## Mean nearest-neighbour distance and surface energy calculated for films that contain gallium

For 13 films that contain gallium, the mean nearest-neighbour distance and surface energy were calculated with PET-OMat-S using UPET, and the results are collected in the table.

| crystal | crystal structure | film | mean nearest-neighbour distance (Å) | surface energy (J/m²) |
|---|---|---|---|---|
| Al3Ga(100) | P2_1/m | 13.3 Å | 2.813 | 0.615 |
| SrAl2Ga2(010) | C2/m | 4.4 Å | 2.793 | 0.713 |
| AlGa4Sb5(100) | Imm2 | 6.6 Å | 2.687 | 0.480 |
| GaAlSb2(11-20) | P3m1 | 11.0 Å | 2.675 | 0.445 |
| TaGa3(100) | I4/mmm | 3.8 Å | 2.652 | 1.364 |
| TiGa3(100) | I4/mmm | 3.7 Å | 2.642 | 1.285 |
| GaIn2As2P(100) | I-4m2 | 8.4 Å | 2.530 | 0.502 |
| Ga5SbAs4(100) | Imm2 | 6.1 Å | 2.501 | 0.536 |
| GaInAs2(11-20) | P3m1 | 4.1 Å | 2.484 | 0.351 |
| Ga3AlAs4(11-20) | P3m1 | 6.0 Å | 2.464 | 0.556 |
| Ga2InAs2P(100) | I-4m2 | 4.0 Å | 2.411 | 0.426 |
| AlGaInP3(010) | Cm | 8.0 Å | 2.391 | 0.714 |
| GaP(110) | zinc blende | 11.5 Å | 2.363 | 0.747 |

The mean nearest-neighbour distance ranged from 2.363 Å for GaP(110) to 2.813 Å for Al3Ga(100), so these two crystals had the smallest and the largest mean nearest-neighbour distance in the set. Within this set, knowing the mean nearest-neighbour distance of a crystal said little about its surface energy.